# Results for crystals of the CdI2 type: Poisson's ratio, elastic constant C33 and volume per atom

Calculations with LDA, run in SIESTA 5.4.2, provide the Poisson's ratio, elastic constant C33 and volume per atom of the 6 crystals of the CdI2 type below.

| crystal | Poisson's ratio | C33 (GPa) | volume per atom (Å³) |
|---|---|---|---|
| GeSe2 | 0.32 | 30.39 | 21.818 |
| NaGe2 | 0.29 | 36.50 | 22.432 |
| MgCl2 | 0.26 | 31.69 | 20.958 |
| MgBr2 | 0.26 | 30.75 | 25.190 |
| MgI2 | 0.26 | 25.15 | 32.598 |
| WS2 | 0.22 | 58.87 | 16.719 |

Crystals with a higher elastic constant C33 tend to have a smaller volume per atom, though not in every case. Compared with GeSe2, NaGe2 has a higher elastic constant C33 (36.50 GPa against 30.39 GPa) and still a volume per atom that is larger (22.432 Å³ against 21.818 Å³).

The volume per atom climbs steadily along MgCl2 20.958 Å³, MgBr2 25.190 Å³, MgI2 32.598 Å³, where a single element descends its group. No crystal here exceeds MgI2 in volume per atom (32.598 Å³), and none falls below WS2 (16.719 Å³). Averaged over the 3 crystals that contain magnesium, the volume per atom is 26.249 Å³. The remaining crystals average 20.323 Å³.

LDA tends to give slightly smaller volumes than measurement, and correspondingly slightly higher densities.